For 14 crystals with the cubic Laves structure, the lattice parameter a and density of states near the Fermi level given below were obtained from PBE calculations carried out in SIESTA. No calculation is needed for the mean atomic mass, which follows from the composition given by the formula.

```
crystal,a (Å),DOS within 0.2 eV of the Fermi level (states/eV per atom),mean atomic mass (u)
MgCu2,7.0340,0.41,50.47
LaMg2,8.7696,0.94,62.51
LaAl2,8.1546,0.64,64.29
TaBe2,6.5222,0.62,66.32
LaNi2,7.3481,0.59,85.43
YRh2,7.5547,0.60,98.24
SrPd2,7.9188,0.42,100.15
CdAg2,7.8661,0.31,109.38
HfMo2,7.5827,0.53,123.46
NaAu2,7.9548,0.24,138.98
YIr2,7.5760,0.61,157.78
NbOs2,7.2936,1.04,157.79
HfW2,7.6212,0.41,182.06
Au2Bi,8.0745,0.23,200.97
```

Within this set, the lattice parameter a gives no useful indication of the density of states near the Fermi level. The 3 crystals that contain lanthanum have a mean lattice parameter a of 8.0908 Å, compared with 7.5453 Å for the others. For LaNi2 and NbOs2, the lattice parameter a is almost the same (7.3481 Å versus 7.2936 Å), whereas the density of states near the Fermi level differs clearly (0.59 states/eV per atom versus 1.04 states/eV per atom). Among these crystals, LaMg2 has the largest lattice parameter a (8.7696 Å) and TaBe2 the smallest lattice parameter a (6.5222 Å).